### Substitution energy and distance to the site's neighbours of hafnium-doped crystals

Calculated with LDA in the unnamed code, the substitution energy and distance to the site's neighbours of 8 hafnium-doped crystals are summarized in the following table.

| crystal | crystal structure | defect | substitution energy (eV) | mean distance to neighbours (Å) |
|---|---|---|---|---|
| TiTaW2Mo4 | R-3m | Hf-doped, cell of 32 atoms | 0.35 | 2.740 |
| TaRe | Cmmm | Hf-doped, cell of 32 atoms | 0.04 | 2.752 |
| Ta2NbN3 | R32 | Hf-doped, cell of 24 atoms | -0.36 | 2.234 |
| TiAlCu2 | Heusler | Hf-doped, cell of 32 atoms | 0.01 | 2.622 |
| Ta2Nb4C3 | Cm | Hf-doped, cell of 27 atoms | 0.01 | 2.224 |
| Ti5Al2C3 | R-3m | Hf-doped, cell of 40 atoms | 0.34 | 2.220 |
| YTaC2 | R-3m | Hf-doped, cell of 28 atoms | 0.02 | 2.276 |
| WMo2C3 | P-6m2 | Hf-doped, cell of 24 atoms | 0.72 | 2.251 |

In the present data, distance to the site's neighbours and substitution energy vary largely independently of each other. The distance to the site's neighbours hardly distinguishes Hf-doped Ta2NbN3 (2.234 Å) from Hf-doped WMo2C3 (2.251 Å), but the substitution energy does, at -0.36 eV and 0.72 eV. All defects considered are neutral. Their energies are given for atoms exchanged with the pure elements.